Using the unnamed code at the r2SCAN level, we computed the distance to the site's neighbours, density of states near the Fermi level, change in volume per atom and substitution energy of 8 carbon-doped crystals. The table collects these results.

| crystal | crystal structure | defect | mean distance to neighbours (Å) | DOS within 0.4 eV of the Fermi level (states/eV per atom) | change in volume (%) | substitution energy (eV) |
|---|---|---|---|---|---|---|
| Ta2F | Fmmm | C-doped, cell of 36 atoms | 2.0611 | 0.6 | -0.1 | 5.291 |
| Sc3GeN2 | P6_3/mmc | C-doped, cell of 36 atoms | 2.2588 | 0.2 | 1.1 | 2.557 |
| Sc3HfN4 | Pm-3m | C-doped, cell of 32 atoms | 2.2481 | 0.1 | 0.7 | 2.358 |
| Ni2B | I4/mcm | C-doped, cell of 24 atoms | 2.1157 | 0.6 | 0.0 | 2.251 |
| Mo3B2 | P4/mbm | C-doped, cell of 30 atoms | 1.8847 | 0.5 | -0.4 | 1.989 |
| ZrB2 | P6/mmm | C-doped, cell of 24 atoms | 1.7890 | 0.1 | -1.0 | 1.936 |
| Zr4Hf3N7 | C2/m | C-doped, cell of 28 atoms | 2.2591 | 0.3 | 0.6 | 1.317 |
| MgB2 | P6/mmm | C-doped, cell of 72 atoms | 1.6900 | 0.2 | -0.5 | 0.064 |

Of the crystals in the table, C-doped Sc3GeN2 has the largest change in volume per atom, 1.1 %, and C-doped ZrB2 has the smallest, -1.0 %. In most cases, the crystal with the larger distance to the site's neighbours also has the larger change in volume per atom.

C-doped ZrB2 and C-doped MgB2 go against this. The distance to the site's neighbours is larger for C-doped ZrB2 (1.7890 Å) than for C-doped MgB2 (1.6900 Å), whereas the change in volume per atom of C-doped ZrB2, -1.0 %, is smaller than that of C-doped MgB2, -0.5 %. Averaged over the 3 crystals that contain nitrogen, the change in volume per atom is 0.8 %. For the remaining crystals the average is -0.4 %.

These are neutral defects. The energies assume that atoms are exchanged with the pure elements.